**Calculated maximum atomic spin moment and degree of spin polarisation near the Fermi level for crystals that contain manganese**

This table holds calculated maximum atomic spin moment and degree of spin polarisation near the Fermi level for 10 crystals that contain manganese. The method was LAK, run in VASP 6.6.1. Structural relaxation was done first, with PBE, not with the method used for the values here. Mean atomic mass comes from the chemical formula alone. No calculation was needed for it.

```
crystal	structure	mean atomic mass (u)	max. spin moment of an atom (μB)	degree of spin polarisation (%)
NaLiMn2S4	Pm	33.51	4.0	100
MnCoO2	R-3m	36.47	4.4	100
NaLiMn2Se4	Pm	56.96	4.2	100
MnCuSe2	R-3m	69.11	4.2	99
NaLiMn2Te4	Pm	81.28	4.3	97
MnFe3Co2	P4/mmm	56.72	3.1	38
Li2MnSn	Heusler	46.88	4.4	21
LaMnSi2	Cmcm	62.50	3.4	14
MnFePt6	P4/mmm	160.16	4.1	4
Mn2NiAuPb2	R3m	129.99	4.2	1
```

- Compare the degree of spin polarisation near the Fermi level with the mean atomic mass. In most cases the crystal whose degree of spin polarisation near the Fermi level is higher has the lower mean atomic mass.
- MnCuSe2 and Li2MnSn break the pattern. With 99 % against 21 %, MnCuSe2 has the higher degree of spin polarisation near the Fermi level. Its mean atomic mass of 69.11 u is higher than the 46.88 u of Li2MnSn.
- 3 crystals in the table contain sodium. Their mean degree of spin polarisation near the Fermi level is 99 %. The rest average 40 %.